**Computed distance to the site's neighbours, density of states near the Fermi level and change in volume per atom for bismuth-doped crystals**

This table gathers 7 bismuth-doped crystals and gives the distance to the site's neighbours, density of states near the Fermi level and change in volume per atom of each, as PBEsol predicts them in VASP.

| crystal | crystal structure | defect | mean distance to neighbours (Å) | DOS within 0.4 eV of the Fermi level (states/eV per atom) | change in volume (%) |
|---|---|---|---|---|---|
| GeFe2O4 | spinel | Bi-doped, cell of 28 atoms | 2.18 | 0.43 | 5.9 |
| Si3GeC2 | C222 | Bi-doped, cell of 24 atoms | 2.50 | 0.10 | 2.9 |
| Si3Sn2C | P3m1 | Bi-doped, cell of 24 atoms | 2.87 | 0.22 | 0.1 |
| TaSiC2 | P6_3mc | Bi-doped, cell of 32 atoms | 2.30 | 0.34 | 4.0 |
| SiGeSn | P3m1 | Bi-doped, cell of 24 atoms | 2.70 | 0.20 | 1.3 |
| TaWMoN3 | R3 | Bi-doped, cell of 24 atoms | 2.41 | 0.41 | 4.9 |
| Cu2Sb | P4/nmm | Bi-doped, cell of 24 atoms | 2.81 | 0.28 | 1.1 |

The largest change in volume per atom belongs to Bi-doped GeFe2O4 (5.9 %) and the smallest to Bi-doped Si3Sn2C (0.1 %). Crystals with a larger change in volume per atom mostly have a smaller distance to the site's neighbours.

The trend does not hold for Bi-doped TaWMoN3 and Bi-doped TaSiC2. The change in volume per atom of Bi-doped TaWMoN3 (4.9 %) exceeds that of Bi-doped TaSiC2 (4.0 %), while the distance to the site's neighbours of Bi-doped TaWMoN3 (2.41 Å) is larger than the 2.30 Å of Bi-doped TaSiC2. The 4 crystals that contain silicon have a mean change in volume per atom of 2.1 %, while the others average 4.0 %.